The table that follows gathers 6 sheets that contain germanium together with their minimum direct gap and layer spacing. The values are not measured but calculated, with rev-vdW-DF2 as implemented in VASP.

\begin{tabular}{lrrr}
\hline
crystal & form & minimum direct gap (eV) & layer spacing (Å) \\
\hline
GeSnBi4Te8 & 2 layers & 0.551 & 13.91 \\
GeSb2Te4 & 2 layers & 0.419 & 13.90 \\
Ge2Sn2Se3S & 2 layers & 0.912 & 11.30 \\
GeSnSeS & 4 layers & 0.865 & 5.47 \\
GeO & 5 layers & 1.361 & 4.42 \\
GeC & parallel, C over a hollow & 1.597 & 3.54 \\
\hline
\end{tabular}

The largest layer spacing in the table belongs to GeSnBi4Te8 and the smallest to GeC. There is a tendency, though not a strict one, for the minimum direct gap to decrease as the layer spacing increases. Consider GeSnBi4Te8 and GeSb2Te4. The layer spacing is 13.91 Å for GeSnBi4Te8 and 13.90 Å for GeSb2Te4, so GeSnBi4Te8 has the larger layer spacing. Its minimum direct gap, however, is larger: 0.551 eV, as against 0.419 eV.